Volume per atom and density of crystals that contain palladium, a worked exercise

Consider the following 10 crystals that contain palladium. Their volume per atom and density were calculated using SevenNet 0.13.0 at the SevenNet-l3i5+D3(BJ) level, and the results are given in the table. The mean atomic mass is not a result of the calculations. It follows directly from the chemical formula.

\begin{tabular}{lrrr}
\hline
crystal & volume per atom (Å³) & mean atomic mass (u) & density (g/cm³) \\
\hline
YPdSb (half-Heusler) & 23.19 & 105.7 & 7.6 \\
ScPdSb (half-Heusler) & 20.77 & 91.0 & 7.3 \\
CdPdO3 (Cc) & 13.59 & 53.4 & 6.5 \\
ScPdP (half-Heusler) & 18.27 & 60.8 & 5.5 \\
Rb2PdBr6 (Fm-3m) & 31.14 & 84.1 & 4.5 \\
Ca4PdO6 (R-3c) & 12.68 & 33.0 & 4.3 \\
Rb2PdF6 (Fm-3m) & 17.62 & 43.5 & 4.1 \\
KNaPdF4 (Fmm2) & 16.24 & 34.9 & 3.6 \\
Ca4PdS6 (R-3c) & 20.62 & 41.7 & 3.4 \\
Rb2PdCl6 (Fm-3m) & 26.98 & 54.5 & 3.4 \\
\hline
\end{tabular}

In Rb2PdF6 4.1 g/cm³, Rb2PdCl6 3.4 g/cm³, Rb2PdBr6 4.5 g/cm³ the density does not move in one direction all the way down the group. The mean atomic mass and the density broadly rise together: the crystals with a higher mean atomic mass are, for the most part, those with a higher density. Compare Rb2PdCl6 with Ca4PdO6. The mean atomic mass of Rb2PdCl6 is higher (54.5 u against 33.0 u), while its density is lower (3.4 g/cm³ against 4.3 g/cm³). The atoms of Rb2PdCl6 take up more room than those of Ca4PdO6, at 26.98 Å³ against 12.68 Å³. Because density is the mean atomic mass divided by the volume per atom, that is the whole reason Rb2PdCl6 is the less dense, even though its atoms are heavier. The 3 crystals that contain rubidium have a mean density of 4.0 g/cm³, while the others average 5.5 g/cm³.